Elastic constant C12, shear modulus and elastic constant C11 in a set of crystals that contain sulfur

This table gathers calculated elastic constant C12, shear modulus and elastic constant C11 for 18 crystals that contain sulfur. The calculations were done in UPET 0.3.1 with PET-OMat-S.

| crystal | structure | C12 (GPa) | shear modulus (GPa) | C11 (GPa) |
|---|---|---|---|---|
| Ti6FeTeS | P-6 | 103.3 | 54.0 | 196.6 |
| TaVS8 | P422 | 36.0 | 54.0 | 163.3 |
| ZrWS8 | P422 | 23.8 | 52.1 | 158.6 |
| Nb2AlAsS4 | P-3m1 | 58.3 | 37.5 | 145.5 |
| ZnAlPS | R3m | 45.9 | 41.2 | 135.2 |
| LiGaS2 | R-3m | 41.9 | 45.7 | 132.2 |
| GaInS3 | R3c | 65.6 | 17.8 | 117.8 |
| Y2MgTiS6 | P-6m2 | 63.5 | 19.3 | 99.1 |
| CdCuS2 | P-4m2 | 41.2 | 14.0 | 94.0 |
| Zn2InCuS4 | I-42m | 55.3 | 29.9 | 91.2 |
| Ni3Bi3S8 | R-3m | 45.5 | 21.8 | 90.4 |
| Cu6TeS5 | P3m1 | 68.3 | 12.1 | 84.7 |
| Cd3SeS2 | I-4m2 | 28.7 | 16.7 | 78.1 |
| KLaSn2S6 | P4/mmm | 50.6 | 20.2 | 74.4 |
| CuHgSeS | P3m1 | 47.8 | 12.8 | 71.9 |
| Ag4TeS5 | I4/m | 40.4 | 16.9 | 67.9 |
| Hg6TeSeS4 | P3m1 | 35.5 | 14.4 | 61.6 |
| K4SeS | R-3m | 12.7 | 7.9 | 27.6 |

On the whole, the elastic constant C11 goes up with the shear modulus: where the shear modulus is higher, the elastic constant C11 tends to be higher too. KLaSn2S6 and CdCuS2 go against this. Although KLaSn2S6 has the higher shear modulus of the two, 20.2 GPa against 14.0 GPa, its elastic constant C11 is lower, 74.4 GPa against 94.0 GPa. Taking only the 4 crystals that contain selenium, we get a mean shear modulus of 12.9 GPa. The other crystals give 31.2 GPa.